# Calculated bulk modulus, Debye temperature and elastic constant C11 for crystals of space group R3

Calculated bulk modulus, Debye temperature and elastic constant C11 of 13 crystals of space group R3 are collected in the table. All values were obtained with MACE-MPA-0 in MACE.

| crystal | bulk modulus (GPa) | elastic Debye temperature (K) | C11 (GPa) |
|---|---|---|---|
| ZnCo4Ge3 | 165.1 | 436.29 | 289.00 |
| LaTiRu2O6 | 173.7 | 334.61 | 229.83 |
| LiSn2SbO6 | 86.1 | 370.57 | 152.83 |
| La2LuInO6 | 120.6 | 332.39 | 197.61 |
| TiMn2SnO6 | 162.9 | 514.88 | 279.82 |
| Ir8Si7Ge | 276.7 | 385.12 | 423.87 |
| In5BN6 | 120.0 | 387.90 | 192.45 |
| ScInBi2O6 | 83.9 | 299.80 | 164.03 |
| SrSc2SnO6 | 133.4 | 499.74 | 245.87 |
| LiTiSnSbO6 | 88.7 | 384.30 | 149.19 |
| MgCdSn2O6 | 134.2 | 431.84 | 258.48 |
| HfNiBi2O6 | 109.6 | 322.23 | 203.97 |
| LaYAl2O6 | 152.6 | 515.24 | 283.98 |

Where the elastic constant C11 is higher, the bulk modulus is usually higher too. The trend does not hold for LaYAl2O6 and LaTiRu2O6. Although the elastic constant C11 of LaYAl2O6 is higher (283.98 GPa compared with 229.83 GPa), its bulk modulus is lower, at 152.6 GPa against 173.7 GPa. Ir8Si7Ge has the highest elastic constant C11 in the table, and LiTiSnSbO6 has the lowest elastic constant C11.